The table lists elastic constant C33, mean nearest-neighbour distance and maximum zone-centre phonon frequency without LO shift for 18 crystals that contain tin. All values were calculated with SevenNet-l3i5 in SevenNet.

| crystal | structure | C33 (GPa) | mean nearest-neighbour distance (Å) | max. phonon at Γ, no LO shift (cm⁻¹) |
|---|---|---|---|---|
| Si2Sn3Pb3 | P3m1 | 63.2 | 2.7713 | 293 |
| InCuSn | P3m1 | 84.4 | 2.7613 | 162 |
| Si7Sn9 | P3m1 | 88.6 | 2.6071 | 395 |
| Th5Sn3 | P6_3/mcm | 94.5 | 3.2256 | 132 |
| Si2Ge3Sn | P3m1 | 110.6 | 2.4648 | 332 |
| Si5GeSn2 | P3m1 | 112.2 | 2.4552 | 401 |
| NiCu2PdSn4 | P-3m1 | 125.0 | 2.6073 | 229 |
| Si11Sn | P3m1 | 147.9 | 2.3934 | 424 |
| Ni2AgSn2 | P3m1 | 148.0 | 2.6056 | 217 |
| Zr10AlCd6Sn | P-31m | 160.8 | 2.9434 | 242 |
| Ti6GaSn | P-6m2 | 166.2 | 2.8665 | 245 |
| Ti2SnPb3O9 | P-3m1 | 191.0 | 2.1109 | 769 |
| CdSnO3 | R32 | 192.8 | 2.1409 | 599 |
| Sr2CaSn3O9 | P4/mmm | 283.4 | 2.2131 | 751 |
| Mg2ZrSnO6 | P4/mmm | 286.4 | 2.1952 | 839 |
| Mn3Fe3Sn2 | P-6m2 | 291.0 | 2.5131 | 272 |
| Zr2SnPbO6 | P4/mmm | 293.1 | 2.2742 | 729 |
| PtSi5SnC5 | P3m1 | 400.3 | 1.9403 | 825 |

Where the elastic constant C33 is higher, the mean nearest-neighbour distance is mostly smaller. Ti6GaSn and Si2Ge3Sn go against this. The elastic constant C33 of Ti6GaSn is higher, 166.2 GPa against 110.6 GPa. Yet its mean nearest-neighbour distance is larger, 2.8665 Å against 2.4648 Å. Zr10AlCd6Sn and Si7Sn9 likewise do not follow the tendency. With 160.8 GPa, the elastic constant C33 of Zr10AlCd6Sn is higher than the 88.6 GPa of Si7Sn9. Its mean nearest-neighbour distance of 2.9434 Å is nonetheless larger than 2.6071 Å. The mean elastic constant C33 is 249.3 GPa for the 5 crystals that contain oxygen and 153.3 GPa for the rest.